## Calculated formation energy and volume per atom of crystals that contain hafnium

The table collects the calculated formation energy and volume per atom of 7 crystals that contain hafnium, obtained with r2SCAN as implemented in GPAW.

\begin{tabular}{lrrr}
\hline
crystal & structure & formation energy (eV/atom) & volume per atom (Å³) \\
\hline
HfNb2N3 & P2/m & -1.38 & 11.028 \\
HfTaVC2 & R3m & -0.68 & 12.545 \\
HfAlCo2 & P4/mmm & -0.47 & 13.692 \\
Hf3NbSi8 & C222 & -0.49 & 15.671 \\
HfVSi & P4/nmm & -0.79 & 15.956 \\
Zr2Hf3Ti2Si5 & C2 & -0.41 & 17.672 \\
Hf2SiGeTe8 & Pmmm & -0.27 & 31.299 \\
\hline
\end{tabular}

Values of the volume per atom range from 11.028 Å³ for HfNb2N3 to 31.299 Å³ for Hf2SiGeTe8. A broad positive relation between volume per atom and formation energy is seen: the crystals with a larger volume per atom mostly show a higher formation energy. Counter to the trend, HfVSi shows a formation energy of −0.79 eV/atom, which is lower than the −0.47 eV/atom found for HfAlCo2, even though HfVSi has the larger volume per atom (15.956 Å³ against 13.692 Å³).

These calculations leave open whether every crystal listed can actually be prepared. Some of them exist only on paper.